# Calculated change in volume per atom, distance to the site's neighbours and maximum gap near the Fermi level of point defects in crystals that contain carbon

For 12 point defects in crystals that contain carbon, the change in volume per atom, distance to the site's neighbours and maximum gap near the Fermi level were calculated with GFN1-xTB using tblite and are given below.

```
crystal  crystal structure                                                                 defect  change in volume (%)  mean distance to neighbours (Å)  max. gap near the Fermi level (eV)
Si7SnC8                 Cm                                                               7.14% Bi                  2.23                           2.1779                               1.826
Si2GeC3               P3m1                                              P-doped, cell of 24 atoms                 −0.41                           1.9058                               0.863
Si5PbC6                 Cm                                             Ga-doped, cell of 24 atoms                  1.48                           2.1130                               1.844
GeSiC2               P-4m2                                             Bi-doped, cell of 32 atoms                  2.80                           2.3071                               2.028
Si4SnC5               P3m1                                             As-doped, cell of 40 atoms                  3.49                           2.2822                               1.202
Si3SnC4               P3m1   Ga-doped, −1.5% biaxial strain in the (0001) plane, cell of 32 atoms                  0.13                           2.0236                               1.677
SiC               wurtzite  Al-doped, −0.75% biaxial strain in the (0001) plane, cell of 36 atoms                  0.57                           2.0413                               2.207
Si2C3                I-4m2                                                                8.33% B                  1.94                           1.9910                               1.154
GeC                   P3m1                                              N-doped, cell of 40 atoms                  1.17                           2.1026                               1.851
Si5SnC6                 R3                                              N-doped, cell of 24 atoms                 −0.19                           1.9764                               2.436
Si4GeC5              I-4m2                                             Sb-doped, cell of 50 atoms                  0.50                           2.1098                               2.001
SiGe3C4                 Cm                                                                 25% Sb                  2.26                           2.2173                               1.020
```

The distance to the site's neighbours ranges from 1.9058 Å for P-doped Si2GeC3 to 2.3071 Å for Bi-doped GeSiC2. As a tendency, the distance to the site's neighbours is larger for the crystals with a larger change in volume per atom. Si2C3 with 8.33% B and Sb-doped Si4GeC5 run against this tendency. The change in volume per atom is 1.94 % for Si2C3 with 8.33% B and 0.50 % for Sb-doped Si4GeC5, but the distance to the site's neighbours of Si2C3 with 8.33% B, 1.9910 Å, is smaller than that of Sb-doped Si4GeC5, 2.1098 Å.